Minimum direct gap, density and mean nearest-neighbour distance across crystals of three elements

Take 14 crystals of three elements. Their minimum direct gap, density and mean nearest-neighbour distance were worked out with r2SCAN in the unnamed code, and that is what the table shows. We didn't calculate the mean atomic mass. You can read it off the chemical formula.

| crystal | mean atomic mass (u) | minimum direct gap (eV) | density (g/cm³) | mean nearest-neighbour distance (Å) |
|---|---|---|---|---|
| Lu2Hf2O7 (Fd-3m) | 74.4 | 3.191 | 9.774 | 2.1106 |
| ZrHfSe4 (P-4m2) | 97.6 | 0.729 | 6.767 | 2.6656 |
| HgCdTe2 (Pmn2_1) | 142.1 | 0.272 | 6.668 | 2.8401 |
| Cd4PbS5 (C2/m) | 81.7 | 1.955 | 6.330 | 2.7125 |
| Zr4GeO10 (Immm) | 39.8 | 1.778 | 6.229 | 2.1395 |
| Zr2Sn3O10 (Cmmm) | 46.6 | 3.105 | 6.217 | 2.0713 |
| ScIn3N4 (R3m) | 55.7 | 0.713 | 6.045 | 2.1373 |
| Ge3Sn9O16 (C222) | 55.1 | 1.843 | 6.015 | 1.9814 |
| Y2AlN3 (C2/m) | 41.1 | 1.048 | 5.250 | 2.1741 |
| MgNb2O6 (C2/m) | 34.0 | 4.409 | 4.557 | 1.8719 |
| Al4GaSb5 (Imm2) | 78.6 | 1.504 | 4.449 | 2.6682 |
| NaAlO2 (R-3m) | 20.5 | 5.914 | 3.625 | 2.0322 |
| AlBN2 (Cm) | 16.5 | 3.327 | 3.152 | 1.5837 |
| NaMgAs (P4/nmm) | 40.7 | 1.698 | 2.957 | 2.7740 |

Looking across the table, a larger mean nearest-neighbour distance tends to come with a smaller minimum direct gap. The tendency does not hold for every pair. Cd4PbS5 has the larger mean nearest-neighbour distance (2.7125 Å against 2.1373 Å for ScIn3N4), yet its minimum direct gap of 1.955 eV is larger than that of ScIn3N4, at 0.713 eV. Another exception shows up when you put Lu2Hf2O7 next to Ge3Sn9O16. The mean nearest-neighbour distance of Lu2Hf2O7 is larger, 2.1106 Å to 1.9814 Å, while its minimum direct gap is larger, 3.191 eV to 1.843 eV. The mean nearest-neighbour distance of Lu2Hf2O7 is 2.1106 Å and that of ScIn3N4 is 2.1373 Å, about the same. Their minimum direct gaps, though, come out quite different: 3.191 eV and 0.713 eV. HgCdTe2 comes out with the largest mean nearest-neighbour distance in the table, 2.8401 Å, while AlBN2 has the smallest, 1.5837 Å.